The following table gives the calculated mean nearest-neighbour distance and surface energy for each of 8 films with (110) faces. All values were obtained with rigid-ion Morse in LAMMPS.

| crystal | crystal structure | film | mean nearest-neighbour distance (Å) | surface energy (J/m²) |
|---|---|---|---|---|
| MgZnO2(110) | P4/mmm | 17.0 Å | 2.0967 | 1.054 |
| BaO(110) | rock salt | 6.0 Å | 2.7190 | 1.003 |
| NiO(110) | rock salt | 4.4 Å | 2.0490 | 2.104 |
| ZrSiO4(110) | I4_1/amd | 4.7 Å | 1.7039 | 2.250 |
| MgO(110) | rock salt | 6.0 Å | 2.0337 | 2.002 |
| SnO2(110) | rutile | 16.8 Å | 2.0172 | 1.919 |
| CaO(110) | rock salt | 10.2 Å | 2.3538 | 1.472 |
| SrO(110) | rock salt | 5.4 Å | 2.5344 | 1.099 |

On the whole, crystals with a higher surface energy have a smaller mean nearest-neighbour distance. Consider, as a counterexample, NiO(110) and SnO2(110). The surface energy is 2.104 J/m² for NiO(110) and 1.919 J/m² for SnO2(110), whereas the mean nearest-neighbour distance is 2.0490 Å and 2.0172 Å, so the mean nearest-neighbour distance of NiO(110) is larger despite its higher surface energy. Among these crystals, ZrSiO4(110) has the highest surface energy and BaO(110) the lowest.